## Mean nearest-neighbour distance and elastic constant C11 for crystals of space group P6/mmm

Using UPET with PET-MAD-S 1.6, we calculated the mean nearest-neighbour distance and elastic constant C11 of 15 crystals of space group P6/mmm, and the results are collected in the table.

| crystal | mean nearest-neighbour distance (Å) | C11 (GPa) |
|---|---|---|
| Cu3W4 | 2.498 | 387.37 |
| YSi2 | 2.605 | 117.97 |
| Sc2Nb2Al3 | 2.725 | 198.80 |
| SrSn2 | 3.141 | 53.52 |
| Sc2Zr2Al3 | 2.824 | 151.99 |
| ThLaRu6B4 | 2.347 | 372.84 |
| NbGa2 | 2.639 | 124.53 |
| NbAl2 | 2.650 | 222.26 |
| Ta4Al3 | 2.636 | 338.49 |
| WO3 | 1.899 | 365.19 |
| NbB2 | 2.009 | 430.42 |
| NaAlAg3 | 2.776 | 107.96 |
| YH2Cl | 2.325 | 115.03 |
| VB2 | 1.909 | 622.03 |
| BaBi2 | 3.395 | 58.10 |

Sorting by mean nearest-neighbour distance shows a tendency: the larger the mean nearest-neighbour distance, the lower the elastic constant C11, with some departures. NbAl2 and YH2Cl run against this tendency: NbAl2 has the larger mean nearest-neighbour distance of the two (2.650 Å against 2.325 Å), yet its elastic constant C11 is higher (222.26 GPa against 115.03 GPa).